### Computed density, band gap and mean nearest-neighbour distance across crystals that contain potassium

I run PBE calculations in GPAW 26.7.0 for 6 crystals that contain potassium, and the table shows the resulting density, band gap and mean nearest-neighbour distance. No calculation goes into the mean atomic mass. The formula fixes it. Whether all of these crystals can be made is not something these calculations show, and some exist only on paper.

| crystal | structure | density (g/cm³) | band gap (eV) | mean atomic mass (u) | mean nearest-neighbour distance (Å) |
|---|---|---|---|---|---|
| K2PtF6 | P-3m1 | 4.5 | 2.5 | 43.03 | 2.1812 |
| KNaSe | half-Heusler | 2.4 | 2.0 | 47.02 | 3.1778 |
| KNa2SbBr6 | P4/m | 3.0 | 0.8 | 68.63 | 2.9438 |
| K2Na2SiGeAs4 | C2 | 3.1 | 0.7 | 52.46 | 2.7530 |
| K3Pb | Cu3Au type | 2.8 | 0.0 | 81.12 | 4.0602 |
| Rb2K2PCl | R-3m | 2.0 | 0.0 | 52.59 | 3.2783 |

On the whole, the mean nearest-neighbour distance falls as the density rises: where the density is higher, the mean nearest-neighbour distance tends to be smaller. Compare K3Pb with KNaSe. The density is 2.8 g/cm³ for K3Pb and 2.4 g/cm³ for KNaSe. The mean nearest-neighbour distance is 4.0602 Å and 3.1778 Å. So K3Pb has the higher density and yet the larger mean nearest-neighbour distance.